# Calculated bulk modulus, maximum zone-centre phonon frequency without LO shift, minimum optical phonon frequency and density for crystals that contain iron

The table lists the bulk modulus, maximum zone-centre phonon frequency without LO shift, minimum optical phonon frequency and density of 15 crystals that contain iron, calculated with MACE-MPA-0 in MACE.

```
crystal,bulk modulus (GPa),"max. phonon at Γ, no LO shift (cm⁻¹)",min. optical phonon at Γ (cm⁻¹),density (g/cm³)
Mn3FeTe4 (C2/m),36.11,154,24,6.754
FePb2H6 (Fm-3m),58.74,1642,37,8.033
Ga3Fe3N4Cl4 (Imm2),80.90,580,60,4.495
FePtSiGe (P2_1),111.96,377,66,10.434
MnFeCo9Pt (P3m1),166.84,232,81,9.924
Fe6CoPd5 (P4/mmm),168.80,225,81,9.405
MnFe2Ni7Pt2 (Pmmm),208.08,263,81,10.970
FeNi2Pt (Cmmm),207.94,259,91,12.086
Fe2Ni3Pt3 (P4mm),224.18,241,95,13.700
HfFeB (P-62m),197.14,464,108,11.537
CrFeCoNi (Pmm2),172.23,238,111,8.392
MnFe2Co2Ni (P4/mmm),176.84,241,136,8.037
MnGaFePt (F-43m),165.37,221,144,11.317
GaFe2Pt (F-43m),192.44,195,144,11.517
Fe2PtSi (F-43m),192.53,248,162,10.803
```

At 224.18 GPa, Fe2Ni3Pt3 showed the highest bulk modulus of the table. Mn3FeTe4 showed the lowest bulk modulus, at 36.11 GPa. Crystals with a higher density mostly had a higher bulk modulus as well. One exception was FePtSiGe: its density was higher than that of MnFe2Co2Ni (10.434 g/cm³ against 8.037 g/cm³), yet its bulk modulus was lower (111.96 GPa against 176.84 GPa).